**Calculated formation energy and volume per atom for crystals that contain germanium**

The values of formation energy and volume per atom shown here for 12 crystals that contain germanium were obtained from calculations with HSE06, run in the unnamed plane-wave code.

```
crystal,formation energy (eV/atom),volume per atom (Å³)
CdAg2GeSe2S2 (Fmm2),-0.4204,24.91
Sc2FeGe2Sn4 (I4/mmm),0.0037,21.02
SrRhGe3 (I4mm),-0.6353,20.01
SrGeF6 (Fm-3m),-3.2112,18.70
Pt4GeSe5 (R-3m),-0.0785,18.36
Mn3Cd2Re3Ge4 (Cmmm),0.2179,17.96
Sc2Ga4FeGe2 (I4/mmm),-0.3525,17.04
Ti2TaGe6 (C222),-0.3918,15.69
PdPtSiGe (Pmn2_1),-0.6681,15.48
W4SiGe7 (Imm2),0.0110,14.74
NiPdGe (P4/nmm),-0.5757,13.39
MnNi4Ge3 (Im-3m),-0.2304,12.31
```

Among these crystals, Mn3Cd2Re3Ge4 has the highest formation energy, 0.2179 eV/atom, and SrGeF6 has the lowest, -3.2112 eV/atom. In this table, formation energy and volume per atom show no clear relation to each other.